A survey of ionisation energy and band gap in single layers that contain oxygen

All entries in the table below, the ionisation energy and band gap of 8 single layers that contain oxygen, are results of calculations with HSE06 performed in VASP. These calculations start from structures previously relaxed with LDA.

| crystal | ionisation energy (eV) | band gap (eV) |
|---|---|---|
| MgO | 5.98 | 4.30 |
| ZrO2 | 8.93 | 6.37 |
| TiO2 | 9.39 | 4.45 |
| PbO | 5.38 | 3.67 |
| SnO | 5.95 | 3.23 |
| ZrSnO4 | 9.11 | 4.45 |
| CrClO | 7.40 | 3.43 |
| ZnO | 4.91 | 2.25 |

The ionisation energy and the band gap broadly go together: where the ionisation energy is higher, the band gap is usually larger as well. The tendency breaks down for TiO2 and ZrO2: TiO2 has the higher ionisation energy of the two (9.39 eV against 8.93 eV), yet its band gap (4.45 eV) is smaller than that of ZrO2 (6.37 eV). Of the crystals in the table, ZrO2 has the largest band gap, at 6.37 eV, and ZnO the smallest, at 2.25 eV.